# Minimum optical phonon frequency and effective electron mass for crystals of space group F-43m that contain oxygen

The minimum optical phonon frequency and effective electron mass below were calculated for 9 crystals of space group F-43m that contain oxygen with PBEsol, using the unnamed plane-wave code.

| crystal | min. optical phonon at Γ (cm⁻¹) | electron mass (mₑ) |
|---|---|---|
| TiSiO4 | 28.4 | 3.598 |
| TiNi4SiO8 | 151.0 | 1.737 |
| ZrSiO4 | 49.2 | 0.671 |
| HfSiO4 | 49.4 | 0.649 |
| SiGe6O8 | -126.4 | 0.556 |
| SnSiO4 | -120.5 | 0.481 |
| SiSn6O8 | -55.2 | 0.448 |
| Mg4SiGeO8 | 196.5 | 0.357 |
| Mg4SiSnO8 | 161.3 | 0.328 |

Here minimum optical phonon frequency says little about effective electron mass. In the series TiSiO4 3.598 mₑ, ZrSiO4 0.671 mₑ, HfSiO4 0.649 mₑ, one element moves down its group and the effective electron mass falls at each step. Effective electron mass ranges from 0.328 mₑ for Mg4SiSnO8 to 3.598 mₑ for TiSiO4.

A negative entry stands for an imaginary frequency. Such a mode means that the structure is not stable as given.